**Crystals of two elements: formation energies**

This table holds calculated values of formation energies for 13 crystals of two elements. The calculations used r2SCAN+rVV10 and were run in the unnamed code. The mean atomic mass column is computed from the chemical formula alone.

```
crystal,structure,formation energy (eV/atom),mean atomic mass (u)
SiC,rock salt,0.478,20.0
GaAs,rock salt,-0.054,72.3
Ni3Ge,Pm-3m,-0.264,62.2
CsH,Pm-3m,-0.300,67.0
PbSe,zinc blende,-0.361,143.1
BeS,rock salt,-0.638,20.5
NiAl,CsCl type,-0.670,42.8
CdS,rock salt,-0.748,72.2
NaSe,P6_3/mmc,-0.987,51.0
Sr2Sb,I4/mmm,-1.060,99.0
SrO2,Pnma,-2.140,39.9
V2O5,C2/m,-2.335,26.0
SrO,zinc blende,-2.803,51.8
```

Of all entries, SiC has the highest formation energy, 0.478 eV/atom, and SrO the lowest, -2.803 eV/atom. In these data, the mean atomic mass does not follow the formation energy in any clear way.